**Calculated mean nearest-neighbour distance and density of crystals of three elements**

The 7 crystals of three elements in the table below were treated with r2SCAN in VASP, and their calculated mean nearest-neighbour distance and density are listed. Mean atomic masses were computed from the chemical formulae and do not depend on the calculations.

| crystal | structure | mean nearest-neighbour distance (Å) | mean atomic mass (u) | density (g/cm³) |
|---|---|---|---|---|
| MgSnBi2 | R3m | 2.869 | 140.24 | 6.25 |
| Ti8CN3 | C222 | 2.065 | 36.41 | 4.72 |
| CsAsBr4 | Cmmm | 2.790 | 87.91 | 3.58 |
| CoNiSi2 | P2_1/m | 2.256 | 43.45 | 6.17 |
| CdZnS2 | Pmmm | 2.575 | 60.48 | 5.48 |
| Hf3Ti4N7 | R-3m | 2.176 | 58.93 | 9.40 |
| NaAgO | P4/nmm | 2.391 | 48.95 | 5.59 |

Broadly speaking, the mean atomic mass follows the mean nearest-neighbour distance: where one is larger, the other is usually higher. CoNiSi2 and Hf3Ti4N7 depart from this pattern: with 2.256 Å against 2.176 Å, CoNiSi2 has the larger mean nearest-neighbour distance, yet its mean atomic mass of 43.45 u is lower than the 58.93 u found for Hf3Ti4N7.